**Calculated values of Young's modulus, Debye temperature and elastic constant C12 for a set of crystals that contain tin**

Here you will find 10 crystals that contain tin together with their Young's modulus, Debye temperature and elastic constant C12. Every value comes from a PBE calculation run in the unnamed plane-wave code.

| crystal | structure | Young's modulus (GPa) | elastic Debye temperature (K) | C12 (GPa) |
|---|---|---|---|---|
| TiSnPb2O6 | P4mm | 92 | 287 | 64.68 |
| Zn4SiGeSn2O12 | R3 | 228 | 568 | 148.75 |
| MnSn3Te4 | Pm-3m | 66 | 217 | 7.68 |
| SnSb | rock salt | 65 | 209 | 16.37 |
| ZnSnPF | P4/mmm | 50 | 241 | 28.53 |
| SnSe | rock salt | 72 | 241 | 11.29 |
| SnP | rock salt | 98 | 307 | 33.75 |
| SnAs | rock salt | 86 | 259 | 25.79 |
| TiNiSn | half-Heusler | 173 | 394 | 76.88 |
| NbSn3S8 | R-3m | 50 | 254 | 23.02 |

The Young's modulus decreases step by step through SnP 98 GPa, SnAs 86 GPa, SnSb 65 GPa, a series in which only one element changes, down a single group. On the whole, Debye temperature and Young's modulus rise together here: a higher Debye temperature usually comes with a higher Young's modulus. An example that goes the other way: the Debye temperature of NbSn3S8 (254 K) is higher than that of MnSn3Te4 (217 K), and still NbSn3S8 has a lower Young's modulus, 50 GPa compared with 66 GPa.